**Data on nitrogen-doped crystals: change in volume per atom, distance to the site's neighbours and maximum gap near the Fermi level**

Listed here are 12 nitrogen-doped crystals together with their change in volume per atom, distance to the site's neighbours and maximum gap near the Fermi level, which were computed with PBEsol using Quantum ESPRESSO.

```
crystal,crystal structure,defect,change in volume (%),mean distance to neighbours (Å),max. gap near the Fermi level (eV)
Ba3Sr3P4O16,C2/m,"N-doped, cell of 26 atoms",1.2,1.626,4.1
SiO2,P3_121,"N-doped, cell of 27 atoms",0.8,1.704,4.0
Sr2ZrTiO6,I4/m,"N-doped, cell of 30 atoms",0.7,2.054,2.0
InCuO2,R-3m,"N-doped, cell of 28 atoms",0.3,1.787,0.6
MgZn2CdO4,Pm,"N-doped, cell of 32 atoms",0.1,2.051,0.4
MgZnCdO3,P3m1,"N-doped, cell of 36 atoms",0.1,2.108,0.2
SiC,wurtzite,"N-doped, −0.75% biaxial strain in the (0001) plane, cell of 36 atoms",-0.2,1.901,2.1
C,P6_3/mmc,"N-doped, cell of 48 atoms",-0.3,1.560,2.8
NbInC2,P6_3mc,"N-doped, cell of 32 atoms",-0.6,2.146,0.5
MnO,R-3m,"N-doped, cell of 28 atoms",-1.6,2.066,0.8
VTl3S4,I-43m,"N-doped, cell of 32 atoms",-2.7,1.648,1.5
ZnS,P6_3mc,"N-doped, cell of 32 atoms",-3.0,1.957,1.9
```

At one end of the range stands N-doped Ba3Sr3P4O16, whose maximum gap near the Fermi level of 4.1 eV is the largest in the table, and at the other end N-doped MgZnCdO3, with 0.2 eV. The distance to the site's neighbours and the maximum gap near the Fermi level tend to move in opposite directions: where the distance to the site's neighbours is larger, the maximum gap near the Fermi level is mostly smaller. N-doped Sr2ZrTiO6 and N-doped InCuO2 go against this: N-doped Sr2ZrTiO6 has the larger distance to the site's neighbours of the two (2.054 Å against 1.787 Å), yet its maximum gap near the Fermi level is larger (2.0 eV against 0.6 eV).